The following table contains the density and elastic constant C11 of 8 crystals that contain arsenic. All values are calculated, using PBE+D3(BJ) in the unnamed code.

| crystal | density (g/cm³) | C11 (GPa) |
|---|---|---|
| Al4B4AsP3N4 (P-6m2) | 2.7 | 433.65 |
| TiAsCl (P3m1) | 4.3 | 104.27 |
| Si3As4 (P-43m) | 4.3 | 106.09 |
| As4Te3S3 (R3m) | 5.6 | 104.48 |
| CaAsTe3 (R-3) | 5.1 | 47.63 |
| Ge3As4 (P-43m) | 5.4 | 87.06 |
| Cd2AsCl (R3m) | 4.8 | 59.65 |
| Hg2AsBr (R3m) | 7.3 | 47.31 |

On the whole, the density is lower where the elastic constant C11 is higher, though the tendency is not strict. Comparing As4Te3S3 with Cd2AsCl gives a counterexample. The elastic constant C11 is higher for As4Te3S3 (104.48 GPa against 59.65 GPa), while the density is higher (5.6 g/cm³ against 4.8 g/cm³). The highest density in the table belongs to Hg2AsBr, at 7.3 g/cm³. The lowest belongs to Al4B4AsP3N4, at 2.7 g/cm³.